These 10 crystals of four elements are listed with their elastic constant C13, mean nearest-neighbour distance and bulk modulus, which we calculated with MACE-MPA-0 in MACE 0.3.16.

| crystal | structure | C13 (GPa) | mean nearest-neighbour distance (Å) | bulk modulus (GPa) |
|---|---|---|---|---|
| Nb6WC2N5 | P3m1 | 208 | 2.224 | 326.3 |
| Re2WMoO12 | P4mm | 86 | 1.859 | 171.2 |
| Y2ScInN4 | R-3m | 80 | 2.365 | 167.2 |
| Sr2HfTiO6 | P4/m | 105 | 2.131 | 162.6 |
| CaCoNiP2 | I-4m2 | 59 | 2.404 | 98.8 |
| AlInCu2Se4 | P-3m1 | 36 | 2.369 | 54.4 |
| Al2Ga3Sb3As2 | R3m | 30 | 2.571 | 53.9 |
| CdPbSeS | R3m | 36 | 2.862 | 49.5 |
| Al3In2Sb4As | R3m | 28 | 2.682 | 47.0 |
| Ba2ZrSnSe6 | P4/mmm | 22 | 2.854 | 40.5 |

Nb6WC2N5 has the highest bulk modulus in the table, 326.3 GPa, while Ba2ZrSnSe6 has the lowest, 40.5 GPa. As the bulk modulus goes up, the elastic constant C13 mostly goes up with it. Take Re2WMoO12 and Sr2HfTiO6: the bulk modulus is higher for Re2WMoO12 (171.2 GPa against 162.6 GPa), but the elastic constant C13 is lower (86 GPa against 105 GPa). Split the table: the 3 crystals that contain selenium average 48.1 GPa in bulk modulus, the remaining ones 146.7 GPa.